## Crystals that contain aluminium, calculated band gaps

For 16 crystals that contain aluminium, we calculated the band gaps with PBEsol+D3, using GPAW. The results are collected in the table below. The crystal structures were relaxed beforehand with PBE, a different method from the one used for these values. The column with the mean atomic mass needs no calculation, since the formula fixes it.

| crystal | mean atomic mass (u) | band gap (eV) |
|---|---|---|
| AlIn3As2P2 (Amm2) | 73 | 0.321 |
| InAlSb2 (Pmm2) | 96 | 0.000 |
| GaAlP2 (P-4m2) | 40 | 1.491 |
| AlIn3P2N2 (Amm2) | 58 | 0.000 |
| AlGaInAs3 (P3m1) | 73 | 0.000 |
| GaAlSb2 (P3m1) | 85 | 0.160 |
| AlGa2As2P (Imm2) | 58 | 0.928 |
| Al2In2SbAs2P (Pmm2) | 73 | 0.324 |
| AlGaO3 (R32) | 29 | 3.690 |
| AlGa2SbAs2 (Imm2) | 73 | 0.210 |
| AlInSbAs (Pmm2) | 85 | 0.000 |
| AlGaInN3 (Cm) | 42 | 1.170 |
| Al2SbAs (R3m) | 63 | 0.325 |
| Mg2Al3GaO8 (C2/m) | 23 | 3.695 |
| AlGaInSb3 (Cm) | 96 | 0.000 |
| GaAlN2 (Pmn2_1) | 31 | 2.777 |

As a rule, the band gap tends to be smaller where the mean atomic mass is higher. Against the tendency, the band gap of AlIn3As2P2 is larger than that of AlIn3P2N2 (0.321 eV against 0.000 eV), even though AlIn3As2P2 has the higher mean atomic mass (73 u against 58 u). The mean band gap is 0.227 eV among the 8 crystals that contain indium and 1.659 eV among all others. The calculations do not establish that all of these crystals can be made, and a few of them exist only on paper.